**Films that contain silicon: surface energy, ionisation energy and mean nearest-neighbour distance**

For 11 films that contain silicon, the surface energy, ionisation energy and mean nearest-neighbour distance were calculated with PBEsol in Quantum ESPRESSO 7.5 and are given in the table.

```
crystal          crystal structure    film  surface energy (J/m²)  ionisation energy (eV)  mean nearest-neighbour distance (Å)
CdAg2SiTe4(100)              I-42m  12.5 Å                    0.4                     5.4                                2.607
Ge2SiN4(010)                P2_1/m   6.0 Å                    2.3                     6.3                                1.726
SrSiN2(010)                 P2_1/c   7.3 Å                    1.6                     3.6                                1.889
Mg2Si(110)            antifluorite  11.2 Å                    0.9                     4.0                                2.703
Si2N2O(110)                 Cmc2_1   9.4 Å                    1.9                     6.7                                1.655
SnSiO4(010)                 P2_1/c   4.6 Å                    1.1                     8.1                                1.764
In2Si2O7(110)                 C2/m  10.4 Å                    0.9                     7.3                                1.724
HfSiO4(010)                   Cmmm   6.5 Å                    1.1                     7.3                                1.827
NbSiC2(11-20)               P6_3mc   6.4 Å                    1.7                     4.2                                1.877
SiGeO4(100)                   P2_1   4.3 Å                    0.5                     8.4                                1.648
ZnSiN2(010)                 Pna2_1  12.5 Å                    2.2                     6.1                                1.786
```

The mean nearest-neighbour distance ranges from 1.648 Å for SiGeO4(100) to 2.703 Å for Mg2Si(110). Crystals with a higher ionisation energy tend to have a smaller mean nearest-neighbour distance.

This does not hold for SnSiO4(010) and Si2N2O(110). The ionisation energy of SnSiO4(010) is higher, 8.1 eV against 6.7 eV, while its mean nearest-neighbour distance is larger, 1.764 Å against 1.655 Å. HfSiO4(010) and Ge2SiN4(010) also run counter to the tendency, since for HfSiO4(010) a higher ionisation energy (7.3 eV vs. 6.3 eV for Ge2SiN4(010)) is accompanied by a larger mean nearest-neighbour distance (1.827 Å vs. 1.726 Å for Ge2SiN4(010)).